**Data set: mean nearest-neighbour distance and lattice parameter c of crystals with the rutile structure that contain sulfur**

What follows is a table of mean nearest-neighbour distance and lattice parameter c for 7 crystals with the rutile structure that contain sulfur, computed with MACE 0.3.16 at the MACE-MPA-0 level. The mean atomic mass listed here follows from the formula and is therefore independent of the calculations.

| crystal | mean nearest-neighbour distance (Å) | c (Å) | mean atomic mass (u) |
|---|---|---|---|
| VS2 | 2.30 | 3.2272 | 38.35 |
| TiS2 | 2.37 | 3.4160 | 37.33 |
| GeS2 | 2.35 | 3.4659 | 45.58 |
| OsS2 | 2.31 | 3.6570 | 84.78 |
| RuS2 | 2.32 | 3.6753 | 55.06 |
| IrS2 | 2.32 | 3.7500 | 85.45 |
| SnS2 | 2.53 | 3.8095 | 60.94 |

Of all entries, SnS2 has the largest lattice parameter c, at 3.8095 Å, while VS2 has the smallest lattice parameter c, at 3.2272 Å. As a rule, though not without exceptions, the crystals whose lattice parameter c is larger are also those whose mean atomic mass is higher. One departure from this trend is TiS2: its lattice parameter c of 3.4160 Å is larger than that of VS2 (3.2272 Å), yet its mean atomic mass, 37.33 u, is lower than the 38.35 u of VS2. A close match in lattice parameter c does not imply a close match in mean atomic mass, as the comparison of OsS2 and RuS2 shows: their lattice parameters c are 3.6570 Å and 3.6753 Å, their mean atomic masses 84.78 u and 55.06 u.